**Volume per atom and formation energy of crystals that contain oxygen**

In this section I turn to 10 crystals that contain oxygen. Their volume per atom and formation energy, as listed below, come from calculations with PBE+U that I carried out in VASP 6.6.1. Note that only the mean atomic mass is not calculated here: it is determined by the formula.

```json
[
  {"crystal": "SrTmCrO4", "structure": "P2_1/c", "mean atomic mass (u)": 53.2, "volume per atom (Å³)": 13.12, "formation energy (eV/atom)": -3.221},
  {"crystal": "GdSO4F", "structure": "Pnma", "mean atomic mass (u)": 38.9, "volume per atom (Å³)": 14.07, "formation energy (eV/atom)": -2.971},
  {"crystal": "K2V3O8", "structure": "P4bm", "mean atomic mass (u)": 27.6, "volume per atom (Å³)": 17.23, "formation energy (eV/atom)": -2.452},
  {"crystal": "Sr2NiSn2O7", "structure": "P-42_1m", "mean atomic mass (u)": 48.6, "volume per atom (Å³)": 16.80, "formation energy (eV/atom)": -2.211},
  {"crystal": "SrYCo4O7", "structure": "C2", "mean atomic mass (u)": 40.3, "volume per atom (Å³)": 13.34, "formation energy (eV/atom)": -2.095},
  {"crystal": "Li5Mn5Co2O12", "structure": "C2", "mean atomic mass (u)": 25.8, "volume per atom (Å³)": 9.46, "formation energy (eV/atom)": -1.993},
  {"crystal": "Sr2Tl2CoO6", "structure": "Cmce", "mean atomic mass (u)": 67.2, "volume per atom (Å³)": 15.10, "formation energy (eV/atom)": -1.871},
  {"crystal": "Cs3MnO3", "structure": "P2_1/c", "mean atomic mass (u)": 71.7, "volume per atom (Å³)": 24.88, "formation energy (eV/atom)": -1.645},
  {"crystal": "Zn4Co3NiO8", "structure": "Cm", "mean atomic mass (u)": 39.1, "volume per atom (Å³)": 12.30, "formation energy (eV/atom)": -1.497},
  {"crystal": "VCu8O6", "structure": "P6_3cm", "mean atomic mass (u)": 43.7, "volume per atom (Å³)": 12.80, "formation energy (eV/atom)": -0.770}
]
```

The highest formation energy in the table belongs to VCu8O6 and the lowest to SrTmCrO4. Between volume per atom and formation energy the table shows no evident connection.

I should add that these calculations say nothing about whether each of these crystals can actually be made. Some are known only from calculations.